The table below lists the volume per atom and band gap of 8 crystals of three elements, calculated with PBE0-1/3 in the unnamed code.

| crystal | structure | volume per atom (Å³) | band gap (eV) |
|---|---|---|---|
| Lu2Si2O7 | C2/m | 12.5 | 8.112 |
| Mg2NiO3 | Immm | 9.1 | 7.240 |
| Cu2SiS3 | Cmc2_1 | 17.8 | 3.901 |
| CuInS2 | I-42d | 21.4 | 2.699 |
| Al5Sb3P2 | R3m | 25.4 | 2.194 |
| InCuSe2 | I-42d | 24.7 | 2.147 |
| Ga5Sb3P2 | R3m | 25.1 | 1.176 |
| In5Sb3P2 | R3m | 30.7 | 0.901 |

Crystals with a larger volume per atom tend to have a smaller band gap. The tendency does not hold for Lu2Si2O7 and Mg2NiO3. Although the volume per atom of Lu2Si2O7 is larger (12.5 Å³, compared with 9.1 Å³), its band gap of 8.112 eV is larger than the 7.240 eV of Mg2NiO3. The band gap decreases monotonically in the series Al5Sb3P2 2.194 eV, Ga5Sb3P2 1.176 eV, In5Sb3P2 0.901 eV, in which one element descends through its group. Of the crystals in the table, Lu2Si2O7 has the largest band gap (8.112 eV) and In5Sb3P2 the smallest (0.901 eV).